**Sheets that contain tellurium: electron affinity and effective electron mass**

This table holds 6 sheets that contain tellurium. The electron affinity and effective electron mass shown for each were calculated with PBEsol+D3(BJ) in GPAW. For the structures themselves I relied on a prior relaxation with PBE+D3(BJ).

```
crystal,form,electron affinity (eV),electron mass (mₑ)
BiSbTe2Se,2 layers,4.35,0.08
Bi2Sb4Te6Se3,2 layers,4.31,0.09
Bi2Sb4Te3Se6,single layer,4.52,0.10
InTe,2 layers,4.13,0.12
TeO2,2 layers,3.31,0.49
Sb2Te2O,2 layers,3.99,1.10
```

The effective electron mass ranges from 0.08 mₑ for BiSbTe2Se up to 1.10 mₑ for Sb2Te2O. As a rule, where the electron affinity is larger, the effective electron mass is smaller. Among the exceptions I count Bi2Sb4Te3Se6 and BiSbTe2Se. Here the crystal with the larger electron affinity, Bi2Sb4Te3Se6 (4.52 eV against 4.35 eV), has the larger effective electron mass (0.10 mₑ against 0.08 mₑ). A mean effective electron mass of 0.09 mₑ holds for the 3 crystals that contain selenium, and one of 0.57 mₑ for all others.